Mean nearest-neighbour distance and density of crystals of three elements

This table holds calculated mean nearest-neighbour distance and density for 11 crystals of three elements. The method is SevenNet-l3i5, the program SevenNet 0.13.0. The mean atomic mass is not a calculated result but follows from the formula.

| crystal | mean atomic mass (u) | mean nearest-neighbour distance (Å) | density (g/cm³) |
|---|---|---|---|
| La2In8Ir (P4/mmm) | 126 | 3.08 | 8.2 |
| MnZnTe2 (P4/mmm) | 94 | 2.87 | 6.6 |
| Li2InPd (F-43m) | 59 | 2.78 | 5.9 |
| NaAlSi (P4/nmm) | 26 | 2.76 | 2.1 |
| CaMn5S6 (C2/m) | 42 | 2.57 | 3.8 |
| CoPt3Ge4 (Pm) | 117 | 2.45 | 12.2 |
| Ga2AsP (R3m) | 61 | 2.41 | 4.6 |
| GaInN2 (Cm) | 53 | 2.04 | 6.4 |
| NbBiO4 (Pnna) | 61 | 1.97 | 6.9 |
| CaCu2O2 (I4_1/amd) | 40 | 1.94 | 4.9 |
| WMoO6 (P4/n) | 47 | 1.85 | 5.4 |

Density and mean atomic mass tend to rise together, with a higher density mostly paired with a higher mean atomic mass. Against this tendency, GaInN2 has a higher density than Ga2AsP (6.4 g/cm³ against 4.6 g/cm³) and yet a lower mean atomic mass (53 u against 61 u). The lower density of Ga2AsP compared with GaInN2 comes from its volume per atom, 22.1 Å³ against 13.8 Å³. This more than offsets its heavier atoms.